Gap between filled and empty levels and substitution energy for a set of magnesium-doped crystals that contain sulfur

This table holds 6 magnesium-doped crystals that contain sulfur. The gap between filled and empty levels and substitution energy shown for each were calculated with PBE in VASP.

| crystal | crystal structure | defect | gap between filled and empty levels (eV) | substitution energy (eV) |
|---|---|---|---|---|
| Zn2Cd3HgS6 | Cm | Mg-doped, cell of 36 atoms | 0.984 | -1.621 |
| ZnCd2S3 | P3m1 | Mg-doped, cell of 24 atoms | 1.321 | -1.610 |
| MnZnS2 | Cm | Mg-doped, cell of 32 atoms | 1.279 | -1.209 |
| ZnCr2S4 | spinel | Mg-doped, cell of 28 atoms | 0.333 | -1.111 |
| Li4SiGeS6 | Cm | Mg-doped, cell of 36 atoms | 0.174 | 0.524 |
| NaYS2 | R-3m | Mg-doped, cell of 28 atoms | 0.000 | 3.915 |

The gap between filled and empty levels ranges from 0.000 eV for Mg-doped NaYS2 up to 1.321 eV for Mg-doped ZnCd2S3. In most cases, the crystals whose substitution energy is higher are those whose gap between filled and empty levels is smaller. Among the exceptions I count Mg-doped ZnCd2S3 and Mg-doped Zn2Cd3HgS6. Here the crystal with the higher substitution energy, Mg-doped ZnCd2S3 (-1.610 eV against -1.621 eV), has the larger gap between filled and empty levels (1.321 eV against 0.984 eV).